**Point defects in crystals that contain lithium compared by maximum atomic spin moment and gap between filled and empty levels**

Below are maximum atomic spin moment and gap between filled and empty levels of 8 point defects in crystals that contain lithium. None of the values is measured. They were computed in SIESTA with PBEsol+U. The structures were relaxed beforehand with PBEsol.

```
crystal    crystal structure                                     defect  max. spin moment of an atom (μB)  gap between filled and empty levels (eV)
Li2AlFeO4             Pmn2_1                  S-doped, cell of 32 atoms                             4.090                                     1.949
Li2MnF6             P4_2/mnm  F vacancy (site 1 of 2), cell of 35 atoms                             3.737                                     1.521
LiMnRhO4                Imma        Mn-on-Rh antisite, cell of 28 atoms                             3.292                                     0.000
LiVF3                    R3c                                   12.5% Ti                             2.751                                     1.612
Li4Co3OF8                 Cm  F vacancy (site 6 of 8), cell of 47 atoms                             2.719                                     0.938
Li2CrO4                 Cmcm  O vacancy (2-fold site), cell of 27 atoms                             1.625                                     0.277
LiMgVO4                 Cmcm         Mg-on-V antisite, cell of 28 atoms                             0.723                                     0.000
LiTaO3                   R3c                 Zr-doped, cell of 40 atoms                             0.084                                     0.000
```

The trend is positive. A larger maximum atomic spin moment usually comes with a larger gap between filled and empty levels. Not every pair fits. For the Mn-on-Rh antisite in LiMnRhO4, the maximum atomic spin moment is 3.292 μB, larger than the 2.719 μB of the F vacancy in Li4Co3OF8. Its gap between filled and empty levels of 0.000 eV is smaller than the 0.938 eV of the F vacancy in Li4Co3OF8. Mean gap between filled and empty levels: 1.357 eV for the 3 crystals that contain fluorine, 0.445 eV for all others.